Calculations with PBEsol in SIESTA gave ionisation energy, mean nearest-neighbour distance and surface energy for 9 films with (11-20) faces, as tabulated below.

```
crystal          crystal structure   film  ionisation energy (eV)  mean nearest-neighbour distance (Å)  surface energy (J/m²)
ZnCdO2(11-20)                  R3m  5.0 Å                    5.55                                 1.96                   1.03
Ga2PN(11-20)                   R3m  5.3 Å                    5.18                                 2.03                   0.84
Li4BrCl3(11-20)               R-3m  5.6 Å                    5.83                                 2.51                   0.48
GaInBiAs(11-20)               P3m1  8.7 Å                    4.49                                 2.58                   0.39
Cs2TiPCl(11-20)              P-6m2  4.3 Å                    2.13                                 2.93                   0.36
InCuTeS(11-20)                 R3m  8.4 Å                    4.81                                 2.42                   0.34
InCuSeS(11-20)                P3m1  8.0 Å                    5.15                                 2.39                   0.33
CsNaF2(11-20)                 R-3m  5.7 Å                    4.75                                 2.43                   0.32
RbBrO3(11-20)                  R3m  9.2 Å                    6.65                                 1.95                   0.23
```

The highest ionisation energy in the table belongs to RbBrO3(11-20) at 6.65 eV, the lowest to Cs2TiPCl(11-20) at 2.13 eV. Mean nearest-neighbour distance and ionisation energy tend to move in opposite directions: where mean nearest-neighbour distance is larger, ionisation energy is usually lower. The tendency does not hold for Li4BrCl3(11-20) and InCuSeS(11-20). With mean nearest-neighbour distance values of 2.51 Å and 2.39 Å, the ionisation energy of Li4BrCl3(11-20) is higher: 5.83 eV against 5.15 eV.